## Net spin moments per atom: crystals of space group P-4m2

We calculated the net spin moments per atom of 13 crystals of space group P-4m2 with PBE, using GPAW. The table collects the results. The mean atomic mass is not a calculated result. It follows from the formula.

```
crystal	net moment per atom (μB)	mean atomic mass (u)
Na2CoNiAs2	0.291	52.24
Al2Fe3Mo3C2	0.508	53.34
MnFeCo3Ni3	1.462	57.96
Cr3SnO	0.000	58.14
Mn3SnO	0.000	59.90
TiNb3Co8	0.199	66.50
TiNb2Co8Mo	0.359	66.76
MnFeNi3Pd3	1.209	75.77
MnCoNi3Pd3	1.117	76.15
Fe3Co3Pt2	1.771	91.81
MnCdTe2	0.000	105.64
CdFeTe2	0.000	105.86
CdCoTe2	0.000	106.64
```

MnFeCo3Ni3 and Cr3SnO have nearly the same mean atomic mass, 57.96 u and 58.14 u, but clearly different net spin moments per atom: 1.462 μB against 0.000 μB. The mean atomic mass and the net spin moment per atom vary here without any clear connection. Of the crystals here, 5 contain iron. The net spin moment per atom averages 0.990 μB among them and 0.246 μB among the rest.